## Bulk modulus, mean nearest-neighbour distance and shear modulus for a set of crystals of three elements

Below are 13 crystals of three elements with their bulk modulus, mean nearest-neighbour distance and shear modulus, all calculated with PET-OMat-S using UPET.

```
crystal    structure  bulk modulus (GPa)  mean nearest-neighbour distance (Å)  shear modulus (GPa)
Li2PdH4       I4/mmm                31.9                               1.8089                 16.7
TaSi7C8          R3m               203.6                               1.9116                131.3
TaSbO5        Pmc2_1               180.3                               1.9525                 71.2
Cr2Cu2C       P4/mmm               140.5                               2.1014                 83.8
ZrTi2N3         C2/c               245.4                               2.1415                131.1
Hf2Nb4B5          C2               187.3                               2.2799                119.3
Y3Sc4N7         C2/m               169.0                               2.2994                129.5
Mn2HgS3         Imm2                54.7                               2.4522                 16.3
Al3Ga2Ni5     P4/mmm               154.4                               2.5055                 60.5
Al2RhIr         P3m1               157.5                               2.5326                 52.7
CoCu5Ag2        P3m1               127.1                               2.5662                 40.8
AlGa5Bi6          Cm                36.0                               2.7978                 19.1
GdYSb2          R-3m                55.2                               3.1161                 30.2
```

At 131.3 GPa, the shear modulus of TaSi7C8 is the highest. At 16.3 GPa, that of Mn2HgS3 is the lowest. As a tendency, the shear modulus is higher where the bulk modulus is higher. Compare Al2RhIr and Cr2Cu2C: Al2RhIr has the higher bulk modulus (157.5 GPa, 140.5 GPa), but the lower shear modulus (52.7 GPa, 83.8 GPa).